# Density of states near the Fermi level and defect formation energy of niobium vacancies in crystals that contain nitrogen: calculated values

This table contains 11 niobium vacancies in crystals that contain nitrogen. For each, the density of states near the Fermi level and defect formation energy were calculated with PBE in VASP 6.6.1.

<table>
<tr><th>crystal</th><th>crystal structure</th><th>defect</th><th>DOS within 0.4 eV of the Fermi level (states/eV per atom)</th><th>defect formation energy (eV)</th></tr>
<tr><td>Ta2NbCN2</td><td>Pm</td><td>Nb vacancy, cell of 35 atoms</td><td>0.325</td><td>6.189</td></tr>
<tr><td>NbAlN2</td><td>P-3m1</td><td>Nb vacancy, +2.4% biaxial strain in the (0001) plane, cell of 35 atoms</td><td>0.229</td><td>1.493</td></tr>
<tr><td>HfNbCN</td><td>P4/mmm</td><td>Nb vacancy, cell of 31 atoms</td><td>0.338</td><td>3.527</td></tr>
<tr><td>HfTi2NbN4</td><td>P3m1</td><td>Nb vacancy, cell of 31 atoms</td><td>0.373</td><td>3.181</td></tr>
<tr><td>NbN</td><td>WC type</td><td>Nb vacancy, −0.8% biaxial strain in the (0001) plane, cell of 35 atoms</td><td>0.214</td><td>1.052</td></tr>
<tr><td>TiNbCN</td><td>R3m</td><td>Nb vacancy, cell of 27 atoms</td><td>0.297</td><td>3.273</td></tr>
<tr><td>ZrHf3Nb2N6</td><td>P3m1</td><td>Nb vacancy (site 1 of 2), cell of 35 atoms</td><td>0.280</td><td>0.515</td></tr>
<tr><td>Hf5Nb3N8</td><td>P2/m</td><td>Nb vacancy (site 1 of 2), cell of 31 atoms</td><td>0.268</td><td>0.508</td></tr>
<tr><td>TaNbN2</td><td>Pmm2</td><td>Nb vacancy, cell of 31 atoms</td><td>0.222</td><td>3.442</td></tr>
<tr><td>Ta2NbN3</td><td>Pmc2_1</td><td>Nb vacancy, cell of 23 atoms</td><td>0.249</td><td>4.188</td></tr>
<tr><td>Nb2CrWN2</td><td>P4mm</td><td>Nb vacancy (site 2 of 2), cell of 23 atoms</td><td>0.458</td><td>3.093</td></tr>
</table>

The density of states near the Fermi level is highest for the Nb vacancy in Nb2CrWN2, at 0.458 states/eV per atom, and lowest for the Nb vacancy in NbN, at 0.214 states/eV per atom. No consistent trend connects the density of states near the Fermi level with the defect formation energy here.

All defects carry no charge. Their energies refer to exchange of atoms with the pure elements.